Crystals of space group P6_3/mmc: lattice parameter a and basal-plane lattice thermal conductivity at 300 K

PET-OMat-S+D3(BJ) calculations in UPET give the lattice parameter a and basal-plane lattice thermal conductivity at 300 K of the 9 crystals of space group P6_3/mmc listed here.

```
crystal   a (Å)  basal-plane lattice thermal conductivity at 300 K (W/(m K))
CoAgO2   2.8669                                                           93
MoS2     3.1492                                                           89
WSe2     3.2786                                                           50
AlAgO2   2.8845                                                           48
MoSe2    3.2772                                                           43
NaBeP    3.6425                                                           22
NaNbS2   3.3863                                                           18
InAgO2   3.3032                                                           16
NaBeAs   3.7926                                                           16
```

As a rule, where the basal-plane lattice thermal conductivity at 300 K is higher, the lattice parameter a is smaller. Exceptions exist. For NaBeP, the basal-plane lattice thermal conductivity at 300 K is 22 W/(m K) and the lattice parameter a 3.6425 Å, for InAgO2 they are 16 W/(m K) and 3.3032 Å, so the basal-plane lattice thermal conductivity at 300 K of NaBeP is higher while its lattice parameter a is larger. The 3 crystals that contain sodium have a mean basal-plane lattice thermal conductivity at 300 K of 19 W/(m K), the others one of 56 W/(m K).